Below you'll find 8 crystals that contain silicon with their minimum direct gap, density and effective hole mass. These are calculated values. The method was LDA, run in Quantum ESPRESSO 7.5.

```
crystal	structure	minimum direct gap (eV)	density (g/cm³)	hole mass (mₑ)
GeSiC2	P-4m2	1.8	4.8	0.42
ZrSiC2	R3m	0.9	4.6	0.74
Si3N4	Fd-3m	3.4	4.1	0.77
ZrSiSe4	I4_1/amd	0.9	5.1	0.81
Si2GeN4	P2_1/m	4.0	4.0	1.13
ZrSiO4	Pmmn	2.5	5.2	1.14
SiSe2O6	P2_1/c	4.3	4.2	2.66
SiO2	I-42d	5.8	2.3	3.67
```

Crystals with a higher density mostly have a smaller minimum direct gap. It is a tendency, not a strict rule. Compare ZrSiO4 with ZrSiC2. ZrSiO4 has the higher density of the two, 5.2 g/cm³ against 4.6 g/cm³. Its minimum direct gap is still larger, 2.5 eV against 0.9 eV.

The density ranges from 2.3 g/cm³ for SiO2 to 5.2 g/cm³ for ZrSiO4. Averaged over the 3 crystals that contain zirconium, the density is 5.0 g/cm³. For the rest it is 3.9 g/cm³.